### Calculated defect formation energy, maximum atomic spin moment and maximum gap near the Fermi level of point defects in crystals that contain aluminium

We report here the defect formation energy, maximum atomic spin moment and maximum gap near the Fermi level of 8 point defects in crystals that contain aluminium, each calculated with PBE in VASP 6.6.1.

| crystal | crystal structure | defect | defect formation energy (eV) | max. spin moment of an atom (μB) | max. gap near the Fermi level (eV) |
|---|---|---|---|---|---|
| Al3InO6 | R3 | Al vacancy (site 2 of 3), cell of 39 atoms | 11.68 | 0.322 | 3.1 |
| AlGaO3 | R32 | Al vacancy, cell of 39 atoms | 11.63 | 0.332 | 3.5 |
| MgAlInO4 | R3m | Al vacancy, cell of 27 atoms | 11.20 | 0.485 | 2.2 |
| AlGa2N3 | P3m1 | Al vacancy (site 1 of 2), cell of 35 atoms | 8.70 | 0.466 | 1.5 |
| ScAlN2 | R3m | Al vacancy, cell of 27 atoms | 8.19 | 0.480 | 2.1 |
| AlN | wurtzite | N interstitial, cell of 37 atoms | 7.66 | 0.391 | 2.0 |
| Al4GaAs5 | Imm2 | Al vacancy (site 1 of 2), cell of 29 atoms | 3.89 | 0.120 | 1.0 |
| AlGaS3 | C2/m | Ga vacancy, cell of 29 atoms | 3.67 | 0.299 | 0.9 |

There is a clear tendency for the defect formation energy to be higher in crystals whose maximum gap near the Fermi level is larger. One departure from this trend involves the Al vacancy in AlGaO3 and the Al vacancy in Al3InO6: although the maximum gap near the Fermi level of the Al vacancy in AlGaO3 is larger (3.5 eV versus 3.1 eV), its defect formation energy, 11.63 eV, is lower than that of the Al vacancy in Al3InO6, 11.68 eV. Of the crystals in the table, 3 contain oxygen. Their mean defect formation energy is 11.50 eV, whereas that of the others is 6.42 eV.

Only neutral defects are treated, and their energies correspond to atoms exchanged with the pure elements.